## Calculated values of effective hole mass and band gap across crystals that contain oxygen

Each row of the table corresponds to one of 7 crystals that contain oxygen and gives its effective hole mass and band gap. The values were calculated with WC using FLEUR. The crystal structures used here had already been relaxed with PBEsol before these calculations were run.

```
crystal             hole mass (mₑ)  band gap (eV)
HfTiSn2O6 (P4/mmm)            0.34            1.1
KNbO2 (P6_3/mmc)              0.53            1.2
LuScO3 (P3m1)                 0.85            3.5
Si2GeSnO8 (P-1)               1.32            2.5
Si2GeSnO8 (Pm)                1.41            2.3
YInO3 (R3c)                   2.03            2.7
HfO2 (rutile)                 2.10            3.9
```

Of all entries, HfO2 has the largest band gap, at 3.9 eV, while HfTiSn2O6 has the smallest band gap, at 1.1 eV. The band gaps and effective hole masses in the table broadly rise together, so that a crystal with a larger band gap usually also has a larger effective hole mass. Set against Si2GeSnO8 (Pm), LuScO3 breaks the pattern: with 3.5 eV its band gap is larger than the 2.3 eV of Si2GeSnO8 (Pm), but with 0.85 mₑ its effective hole mass is smaller than the 1.41 mₑ of Si2GeSnO8 (Pm).